# Table of effective hole mass and band gap for crystals that contain sulfur

The effective hole mass and band gap shown here for 7 crystals that contain sulfur are calculated values. CP2K was used, with PBEsol as the method. Prior to these calculations, the structures were relaxed with PBE+D3(BJ). Unlike the other columns, the mean atomic mass follows directly from the formula. It is known that PBEsol tends to give band gaps smaller than the measured values.

```
crystal              hole mass (mₑ)  mean atomic mass (u)  band gap (eV)
WMoTe2S2 (Cm)                  0.84                  99.9            0.4
WMoSe2S2 (P-6m2)               0.72                  83.6            0.6
ZrHfS4 (P-3m1)                 0.63                  66.3            0.6
WSeS (P-3m1)                   0.72                  98.3            0.7
Zr2Hf2SnS10 (P-3m1)            0.67                  65.2            0.7
W2Mo2Se7S (Cm)                 0.85                  95.4            0.7
WMo2S6 (P3m1)                  0.66                  63.1            0.8
```

A tendency can be seen for the effective hole mass to be larger in crystals whose mean atomic mass is higher. This does not hold for every pair. WMoTe2S2 has a higher mean atomic mass than W2Mo2Se7S (99.9 u against 95.4 u), but a smaller effective hole mass (0.84 mₑ against 0.85 mₑ). The 4 crystals that contain molybdenum have a mean effective hole mass of 0.77 mₑ, the others one of 0.67 mₑ. For W2Mo2Se7S, an effective hole mass of 0.85 mₑ is calculated, which is the largest in the table. The smallest effective hole mass is that of ZrHfS4, 0.63 mₑ.